Below are maximum zone-centre phonon frequency without LO shift, mean nearest-neighbour distance, density and Fermi velocity of 11 crystals with the Heusler structure. We calculated them with SIESTA at the PBE level.

```
crystal  max. phonon at Γ, no LO shift (cm⁻¹)  mean nearest-neighbour distance (Å)  density (g/cm³)  mean Fermi velocity (×10⁵ m/s)
Zn2CdAg                                181.53                                2.783              8.8                           15.38
AlNi2Ge                                286.41                                2.527              7.3                            6.97
Li2LaGa                                322.80                                2.995              4.5                            3.70
Li2CdSn                                338.63                                2.902              5.4                            9.54
CaZn2Ag                                245.94                                2.908              6.1                            6.51
Li2CdGe                                365.26                                2.781              5.0                            8.81
AlRu2Mo                                309.24                                2.653              9.4                            2.34
Li2CdPb                                291.48                                2.959              6.9                           10.70
TiCo2Hg                                216.40                                2.629             10.9                            2.74
CuAg2Sn                                138.05                                2.873              9.1                           11.76
Ag2PdSn                                147.28                                2.892              9.8                            9.12
```

A higher maximum zone-centre phonon frequency without LO shift mostly goes with a lower density here. Compare AlRu2Mo (maximum zone-centre phonon frequency without LO shift 309.24 cm⁻¹, density 9.4 g/cm³) with CaZn2Ag (maximum zone-centre phonon frequency without LO shift 245.94 cm⁻¹, density 6.1 g/cm³). Here the crystal with the higher maximum zone-centre phonon frequency without LO shift has the higher density. TiCo2Hg and CuAg2Sn are another exception. TiCo2Hg has the higher maximum zone-centre phonon frequency without LO shift, with 216.40 cm⁻¹ against 138.05 cm⁻¹. Yet its density is higher, with 10.9 g/cm³ against 9.1 g/cm³. The highest maximum zone-centre phonon frequency without LO shift in the table belongs to Li2CdGe, at 365.26 cm⁻¹. The lowest belongs to CuAg2Sn, at 138.05 cm⁻¹.

Volumes from PBE tend to be a little too large. As a result, densities are a little too low.